Density, minimum optical phonon frequency and elastic constant C13 in crystals of four elements

This table holds density, minimum optical phonon frequency and elastic constant C13 of 12 crystals of four elements. Each value is a SevenNet-l3i5 result from SevenNet 0.13.0.

| crystal | structure | density (g/cm³) | min. optical phonon at Γ (cm⁻¹) | C13 (GPa) |
|---|---|---|---|---|
| CdFePtPb | P4mm | 12.96 | 72 | 106.53 |
| Hf3W3Si2C4 | P3m1 | 12.33 | 47 | 179.69 |
| Ta3Mo3Si2C4 | P-3m1 | 10.22 | 17 | 171.37 |
| TiAlCoPt | P4mm | 9.79 | 94 | 205.23 |
| LaCeTa2S2 | P4mm | 8.14 | 23 | 56.13 |
| ZnPbPF | P4/nmm | 7.37 | 20 | 50.32 |
| CoPdSO | R3m | 6.69 | 70 | 87.37 |
| AlTlSiO4 | P6_3 | 4.90 | 33 | 40.75 |
| Cs4PtRhF12 | P-3m1 | 4.85 | 30 | 10.65 |
| BeCd2Se2S | I-4m2 | 4.85 | 44 | 48.61 |
| MgZn2CdSe4 | P3m1 | 4.64 | 32 | 32.47 |
| KScSiO4 | P6_3 | 2.39 | 26 | 10.79 |

As a rule, where the density is higher, the elastic constant C13 is higher too. CdFePtPb and TiAlCoPt go against this. CdFePtPb has the higher density (12.96 g/cm³ against 9.79 g/cm³), yet its elastic constant C13 is lower: 106.53 GPa against 205.23 GPa. 205.23 GPa for TiAlCoPt is the highest elastic constant C13 listed. The lowest is 10.65 GPa, for Cs4PtRhF12.